The volume per atom and density given here for 8 crystals that contain zinc are calculated values (PBEsol+SOC, VASP). Unlike the other columns, the mean atomic mass was derived from the formula.

| crystal | volume per atom (Å³) | mean atomic mass (u) | density (g/cm³) |
|---|---|---|---|
| ZnBi2 (P6/mmm) | 28.13 | 161.11 | 9.510 |
| ZnPbTe2 (P-4m2) | 36.04 | 131.94 | 6.079 |
| HgZnTe2 (P-4m2) | 31.06 | 130.29 | 6.966 |
| ZnCdTe2 (P-4m2) | 31.00 | 108.25 | 5.798 |
| ZnTe (rock salt) | 22.71 | 96.49 | 7.055 |
| MgZnTe2 (P-4m2) | 30.66 | 86.22 | 4.670 |
| Mg5ZnTe6 (P-31m) | 25.36 | 79.38 | 5.197 |
| ZnSe (zinc blende) | 22.43 | 72.18 | 5.343 |

The volume per atom tends to increase with the mean atomic mass: crystals whose mean atomic mass is higher mostly have a larger volume per atom. ZnBi2 and HgZnTe2 do not follow this trend. ZnBi2 has the higher mean atomic mass (161.11 u against 130.29 u), but its volume per atom is smaller (28.13 Å³ against 31.06 Å³). Of the crystals in the table, ZnPbTe2 has the largest volume per atom (36.04 Å³) and ZnSe the smallest volume per atom (22.43 Å³).